Calculated Poisson's ratio and density of crystals of 5 elements

For 10 crystals of 5 elements, the Poisson's ratio and density were calculated with r2SCAN+D3(BJ), using the unnamed plane-wave code. The results are gathered in the table below.

| crystal | structure | Poisson's ratio | density (g/cm³) |
|---|---|---|---|
| PH2C8SF3 | P-1 | 0.2792 | 1.966 |
| CuH12C4N20Cl2 | P4nc | 0.2851 | 2.034 |
| CuH12C4N20F2 | P4nc | 0.2526 | 2.106 |
| CuH12C4Br2N20 | P4nc | 0.3693 | 2.260 |
| PH2SeC8F3 | P-1 | 0.2834 | 2.315 |
| HgH4C3NCl2 | P-1 | 0.2987 | 3.577 |
| HgH4C3Br2N | P-1 | 0.3105 | 4.104 |
| Sc3ZnGaCdO8 | R3m | 0.3307 | 5.067 |
| Zn2Hg2TeSe2S | R3m | 0.3499 | 6.729 |
| ZnGaIn3CdO8 | R3m | 0.3424 | 6.782 |

The Poisson's ratio ranges from 0.2526 for CuH12C4N20F2 to 0.3693 for CuH12C4Br2N20. If we compare the Poisson's ratio with the density, we see a general tendency for a higher Poisson's ratio to come with a higher density. The tendency is not without exceptions. Compare CuH12C4Br2N20 with HgH4C3Br2N: the Poisson's ratio of CuH12C4Br2N20, 0.3693, is higher than the 0.3105 of HgH4C3Br2N, and yet the density of CuH12C4Br2N20, 2.260 g/cm³, is lower than that of HgH4C3Br2N, 4.104 g/cm³. If we take the 3 crystals that contain fluorine, their mean Poisson's ratio is 0.2717. For the remaining crystals it is 0.3267.